### Calculated elastic constant C44, bulk modulus and density of elemental crystals

For 10 elemental crystals we collect here the elastic constant C44, bulk modulus and density, obtained from calculations with LDA in GPAW 26.7.0.

```
crystal      C44 (GPa)  bulk modulus (GPa)  density (g/cm³)
Sc (fcc)          38.7                  59             3.34
Ge (I4/mmm)       40.5                  67             5.10
Al (hcp)          13.1                  81             2.80
Si (I4/mmm)       50.4                  88             2.24
S (Pm-3m)         11.2                 104             3.30
Zr (P6/mmm)       29.3                 108             7.07
Ag (fcc)          57.9                 139            11.18
Cu (fcc)          98.6                 188             9.62
Fe (fcc)         289.1                 347             9.60
Re (fcc)         237.9                 404            21.62
```

The density spans a range from 2.24 g/cm³ for Si to 21.62 g/cm³ for Re. Crystals with a higher density mostly show a higher bulk modulus too, even if a few do not follow this pattern. Compare Sc with Si. Although Sc has the higher density (3.34 g/cm³ versus 2.24 g/cm³), its bulk modulus of 59 GPa is lower than that of Si, which is 88 GPa. With a density of 9.62 g/cm³ for Cu and 9.60 g/cm³ for Fe, the two crystals are close in this respect, but their bulk modulus values of 188 GPa and 347 GPa are clearly apart.